For 14 crystals that contain zinc, the volume per atom, longitudinal speed of sound and Debye temperature were calculated with MACE-MPA-0. The calculations were performed with MACE, and the results are collected in the table.

| crystal | structure | volume per atom (Å³) | longitudinal speed of sound (km/s) | elastic Debye temperature (K) |
|---|---|---|---|---|
| ZnAl6In3 | P1 | 20.4 | 3.6 | 169.5 |
| MgZnCdHgSe4 | Pm | 27.9 | 3.5 | 191.0 |
| ZnCdHg2S4 | P-42m | 25.0 | 3.6 | 200.2 |
| ZnCdSn2O4 | Pm | 16.4 | 3.5 | 209.3 |
| ZnPbBi2O6 | R3 | 14.7 | 3.5 | 210.5 |
| Sr2ZnPd2 | C2/c | 24.7 | 3.4 | 211.9 |
| Mg2ZnHgO4 | Amm2 | 14.3 | 4.8 | 305.0 |
| YNbZn2O6 | Cc | 13.5 | 5.5 | 332.5 |
| ZnCu5O6 | Amm2 | 11.2 | 4.9 | 360.7 |
| MgZn8CdO10 | P3m1 | 12.8 | 5.7 | 374.2 |
| HfTa2ZnO8 | P2 | 12.0 | 5.4 | 394.1 |
| Zn3Si2GeP6 | C2 | 19.9 | 6.1 | 400.3 |
| Zn2Al3InO8 | R-3m | 10.7 | 7.5 | 611.7 |
| ZnAl5O8 | F-43m | 9.5 | 9.1 | 773.4 |

Where the volume per atom is larger, the Debye temperature is mostly lower. This trend is not followed by Zn3Si2GeP6 and YNbZn2O6. For Zn3Si2GeP6, the volume per atom is 19.9 Å³ and the Debye temperature is 400.3 K, while for YNbZn2O6 they are 13.5 Å³ and 332.5 K. Thus the volume per atom of Zn3Si2GeP6 is larger, but its Debye temperature is higher.

Averaged over the 9 crystals that contain oxygen, the volume per atom is 12.8 Å³. For the other crystals, the average is 23.6 Å³. With 27.9 Å³, MgZnCdHgSe4 has the largest volume per atom of all crystals in the table, whereas the volume per atom of ZnAl5O8 is smallest, at 9.5 Å³.